A comparison of effective electron mass, density, minimum optical phonon frequency and volume per atom across crystals of space group Cmmm that contain oxygen

The table below lists the effective electron mass, density, minimum optical phonon frequency and volume per atom of 14 crystals of space group Cmmm that contain oxygen, all calculated with PBEsol in the unnamed code.

| crystal | electron mass (mₑ) | density (g/cm³) | min. optical phonon at Γ (cm⁻¹) | volume per atom (Å³) |
|---|---|---|---|---|
| La4TeSO4 | 0.7 | 6.322 | 48 | 20.5 |
| TaSbO5 | 0.3 | 4.901 | -172 | 18.5 |
| Ba3HfTi2O9 | 0.6 | 6.999 | -259 | 13.1 |
| Ba3Ti2SnO9 | 2.3 | 6.559 | -229 | 13.0 |
| ZrTi2Pb3O9 | 0.7 | 8.232 | -185 | 12.8 |
| HfTi2Pb3O9 | 0.7 | 9.041 | -177 | 12.7 |
| ZrGeO4 | 0.4 | 5.670 | 124 | 11.1 |
| HfSiSn2O8 | 0.3 | 7.141 | 64 | 11.1 |
| HfGeO4 | 0.3 | 7.937 | 129 | 11.0 |
| SiGeSn2O8 | 0.2 | 6.238 | 120 | 10.3 |
| SnSiO4 | 0.3 | 5.877 | 136 | 9.9 |
| TiSiO4 | 0.8 | 4.258 | 81 | 9.1 |
| SiGeO4 | 0.3 | 5.290 | 179 | 8.6 |
| Si3GeO8 | 0.4 | 4.790 | 199 | 8.2 |

There is a general tendency for the volume per atom to be smaller where the minimum optical phonon frequency is higher. La4TeSO4 goes against this. Its minimum optical phonon frequency is higher than that of Ba3Ti2SnO9 (48 cm⁻¹ against -229 cm⁻¹), yet its volume per atom is larger (20.5 Å³ against 13.0 Å³).

Si3GeO8 comes out with the highest minimum optical phonon frequency in the table, 199 cm⁻¹, whilst Ba3HfTi2O9 has the lowest minimum optical phonon frequency, -259 cm⁻¹. Taking the 5 crystals that contain titanium on their own gives a mean minimum optical phonon frequency of -154 cm⁻¹, while the rest of the table averages 92 cm⁻¹. It should be pointed out that the negative frequencies in the table are imaginary frequencies written with a minus sign. Their presence means the structure is not stable as it stands. Calculations of this kind do not show whether all of these crystals can actually be made, and some of them exist only on paper.